We calculated the band gap on the k-point mesh and maximum atomic spin moment of 16 crystals of three elements with r2SCAN, running the calculations in VASP. The table gathers the results. Before these calculations, the crystal structures had been relaxed with a different method, PBE+U. Gaps under 0.1 eV are given as zero. The mean atomic mass was not calculated in the usual sense. You can get it from the formula alone.

```
crystal             gap on the k-point mesh (eV)  max. spin moment of an atom (μB)  mean atomic mass (u)
MnNi7O12 (Im-3)                             0.00                               4.6                  32.9
CoRhF5 (C2/c)                               0.98                               2.8                  36.7
V4Cu2O9 (P-3c1)                             0.00                               1.5                  31.7
Rb6NiO4 (P6_3mc)                            0.44                               1.6                  57.8
Cr2OsO6 (P4_2/mnm)                          0.00                               2.7                  43.4
NiIrO4 (Cmmm)                               0.00                               1.5                  52.5
NiTeO3 (Pnma)                               2.20                               1.6                  46.9
K2Mn4O9 (P4_2/m)                            0.53                               2.7                  29.5
Sr4V6O13 (I-43m)                            0.45                               1.9                  37.6
Cr2MoO6 (Aea2)                              0.87                               2.9                  32.9
FeBF5 (P4/n)                                1.60                               3.7                  23.1
RbV4O9 (Ama2)                               0.24                               1.7                  30.9
Y2NiO4 (Cmce)                               2.23                               1.6                  42.9
MgNi6O8 (P-1)                               0.00                               0.6                  33.6
Mn2Os2O9 (Fdd2)                             0.18                               4.3                  48.8
Li5MnF8 (Cmmm)                              1.16                               3.7                  17.3
```

Averaged over the 3 crystals that contain fluorine, the band gap on the k-point mesh is 1.25 eV, compared with 0.55 eV for the remaining crystals. Knowing the maximum atomic spin moment of a crystal in this table tells you little about its band gap on the k-point mesh.